## Oxygen vacancies and their defect formation energy, gap between filled and empty levels and outward shift of the neighbours

Below, 7 oxygen vacancies are listed together with their defect formation energy, gap between filled and empty levels and outward shift of the neighbours. All values were computed in VASP with PBEsol.

```
crystal    crystal structure                                               defect  defect formation energy (eV)  gap between filled and empty levels (eV)  mean outward shift of neighbours (Å)
HfTi2GeO8               Pmmm  O vacancy (next to 2 Ge and 1 Ti), cell of 35 atoms                           4.1                                       0.0                                  0.11
SrBi2O6                P-31m                          O vacancy, cell of 26 atoms                           1.8                                       0.8                                  0.05
Na2AlGaO4               C2/m  O vacancy (next to 2 Al and 1 Ga), cell of 31 atoms                           6.0                                       2.6                                 −0.03
Mg2ZnO3                   Cc            O vacancy (site 2 of 3), cell of 35 atoms                           5.4                                       1.9                                 −0.06
NaRhO2                  R-3m                          O vacancy, cell of 27 atoms                           3.0                                       1.0                                 −0.08
Ga2InCuO4              P-6m2  O vacancy (next to 3 Ga and 1 In), cell of 31 atoms                           4.5                                       0.0                                 −0.11
MgZn3O4                 Amm2  O vacancy (next to 2 Mg and 2 Zn), cell of 31 atoms                           4.8                                       1.7                                 −0.11
```

A larger gap between filled and empty levels is, for most entries, accompanied by a higher defect formation energy. The O vacancy in NaRhO2 and the O vacancy in Ga2InCuO4 run counter to this tendency. With 1.0 eV, the O vacancy in NaRhO2 has a larger gap between filled and empty levels than the O vacancy in Ga2InCuO4 with 0.0 eV, but a lower defect formation energy: 3.0 eV compared with 4.5 eV.

The defects are neutral, and their energies refer to atoms exchanged with the pure elements.